### The volumes per atom of crystals of space group P4/mmm

Calculations with PBE in VASP yield the volumes per atom for 11 crystals of space group P4/mmm. These values make up the table. The column of mean atomic masses is taken from the formulas rather than computed.

| crystal | volume per atom (Å³) | mean atomic mass (u) |
|---|---|---|
| InB2As3 | 17.0 | 60.20 |
| Si5Ge | 26.1 | 35.51 |
| La3Y2F | 30.1 | 102.26 |
| TiAl3Ni2 | 13.5 | 41.03 |
| NaYC | 23.5 | 41.30 |
| TiTa2 | 18.8 | 136.59 |
| TiGaSe3 | 21.7 | 70.90 |
| KSi2 | 25.0 | 31.76 |
| TiO | 16.7 | 31.93 |
| ReSb2 | 25.6 | 143.24 |
| CrMo3Si8 | 13.2 | 47.04 |

In these data, the mean atomic mass and the volume per atom appear unrelated.